**Computed elastic constant C13, density and bulk modulus for a set of crystals that contain sodium**

For 15 crystals that contain sodium we collect here the elastic constant C13, density and bulk modulus, obtained from calculations with PET-OMat-S in UPET. The mean atomic mass is included for reference. It comes from the formula, not from the calculations.

```
crystal     structure  C13 (GPa)  density (g/cm³)  mean atomic mass (u)  bulk modulus (GPa)
NaLaPt10       P6/mmm        124            15.65                 176.1               165.2
Na6SeC           R-3m          5             1.72                  28.6                 9.7
Ba2NaLiAs2      P-62m         20             4.26                  75.7                29.6
NaScInHg       P4/nmm         40             6.84                  95.8                45.3
NaBiSeS           R3m         22             5.48                  85.8                37.6
Na3CrI6         P-31c          8             3.87                  88.2                12.3
Na2Al2SiPb       P4mm         19             3.87                  55.9                30.7
NaGa2CuTe4      I-42m         28             4.84                  92.0                34.2
Na4PdPt          R-3m         16             4.03                  65.6                21.0
NaAuCl2        P4/mmm         34             5.41                  72.7                35.8
Na4VO4            I-4         25             2.12                  23.0                34.0
NaLaNi4Si2      P-6m2         26             5.40                  56.6                69.5
Na2CaIN        P4/mmm         15             3.22                  45.4                32.1
NaGaS2          I-42d         31             2.75                  39.2                35.0
NaSbSeS           R3m         23             4.27                  63.9                37.9
```

On the whole, the elastic constant C13 is higher in crystals whose bulk modulus is higher, although not in every case. The tendency breaks down for NaBiSeS and NaGa2CuTe4: NaBiSeS has the higher bulk modulus of the two (37.6 GPa against 34.2 GPa), yet its elastic constant C13 (22 GPa) is lower than that of NaGa2CuTe4 (28 GPa). Of the crystals in the table, NaLaPt10 has the highest bulk modulus, at 165.2 GPa, and Na6SeC the lowest, at 9.7 GPa.